# Calculated Poisson's ratio and mean nearest-neighbour distance of crystals of two elements

Calculated values of Poisson's ratio and mean nearest-neighbour distance are reported here for 15 crystals of two elements. They were obtained with UPET 0.3.1 at the PET-OMAD-S level.

```
crystal	Poisson's ratio	mean nearest-neighbour distance (Å)
BaB6 (Pm-3m)	0.12	1.938
In2Rh (antifluorite)	0.38	2.725
InP (WC type)	0.35	2.770
SiAs2 (Pa-3)	0.24	2.456
NbN (NiAs type)	0.26	2.195
Si3As4 (P-43m)	0.23	2.398
Ga2Pt (antifluorite)	0.40	2.563
SiGe (NiAs type)	0.35	2.602
VW2 (Fmmm)	0.33	2.626
Hf2Ta3 (C2/m)	0.40	2.837
LiAg2 (CdI2 type)	0.31	2.759
BeF2 (P3_121)	0.08	1.553
AgBr (zinc blende)	0.44	2.659
KNa3 (Fm-3m)	0.37	3.843
SnP (rock salt)	0.27	2.755
```

There is a broad tendency for the Poisson's ratio to increase with the mean nearest-neighbour distance: entries with a larger mean nearest-neighbour distance mostly show a higher Poisson's ratio. LiAg2 and Ga2Pt provide a counterexample. The mean nearest-neighbour distance of LiAg2 is larger (2.759 Å against 2.563 Å), but the Poisson's ratio of LiAg2 is lower (0.31 against 0.40). The mean nearest-neighbour distance ranges from 1.553 Å for BeF2 to 3.843 Å for KNa3.